## Calculated density, minimum optical phonon frequency and maximum zone-centre phonon frequency without LO shift for crystals that contain germanium

Below you will find density, minimum optical phonon frequency and maximum zone-centre phonon frequency without LO shift of 10 crystals that contain germanium. The numbers come from PET-MAD-S 1.6 calculations run in UPET.

| crystal | structure | density (g/cm³) | min. optical phonon at Γ (cm⁻¹) | max. phonon at Γ, no LO shift (cm⁻¹) |
|---|---|---|---|---|
| Zr4HgGeC2 | P-6m2 | 7.941 | 58.5 | 546.68 |
| Ti3TaSi3Ge | Pmm2 | 6.609 | -50.5 | 399.16 |
| Zr2Ge2PCl | P4mm | 5.942 | 118.5 | 285.92 |
| Hf2Si3Ge5 | R3m | 5.598 | -29.8 | 393.77 |
| SiGeO4 | Cmmm | 5.340 | 199.6 | 888.46 |
| Si2Ge2SnC | Cm | 4.909 | 86.9 | 714.19 |
| Si2Ge9C5 | Pm | 4.859 | 49.4 | 1429.05 |
| Si5Ge8Sn3 | Pmm2 | 4.663 | 46.2 | 386.84 |
| Si2GeSn | Pm | 4.242 | 44.7 | 456.67 |
| CsNaGeF6 | F-43m | 3.729 | 107.8 | 582.03 |

There is no obvious pattern connecting density with maximum zone-centre phonon frequency without LO shift in the table. Si2Ge2SnC and Si2Ge9C5 have nearly the same density (4.909 g/cm³ and 4.859 g/cm³), but their values for maximum zone-centre phonon frequency without LO shift differ clearly: 714.19 cm⁻¹ against 1429.05 cm⁻¹. If we split the table, the 3 crystals that contain tin come to 4.605 g/cm³ on average for density, and the remaining ones to 5.717 g/cm³. The phonon table follows the usual convention of writing imaginary frequencies as negative numbers. Any such entry means this form of the structure is not stable.